This memo covers 7 crystals that contain molybdenum. For each one the table gives the maximum zone-centre phonon frequency without LO shift and volume per atom, calculated with PBE in VASP.

```
crystal     structure  max. phonon at Γ, no LO shift (cm⁻¹)  volume per atom (Å³)
WMoN2           P-6m2                                   497                 10.21
NbMo3N4         Pm-3m                                   384                 10.34
Mo4BP2C         P-3m1                                   626                 12.82
NbW2Mo             Pm                                   250                 16.46
Nb2WMo2        I4/mmm                                   261                 16.67
HfMoSi   half-Heusler                                   232                 19.42
WMoSb2          P-6m2                                   234                 20.03
```

- No crystal in the table exceeds WMoSb2 in volume per atom (20.03 Å³), and none falls below WMoN2 (10.21 Å³).
- In general, a higher maximum zone-centre phonon frequency without LO shift goes with a smaller volume per atom in this set, with some exceptions.
- An example against the trend: Mo4BP2C has a higher maximum zone-centre phonon frequency without LO shift than WMoN2, 626 cm⁻¹ compared with 497 cm⁻¹, and still a larger volume per atom, 12.82 Å³ compared with 10.21 Å³.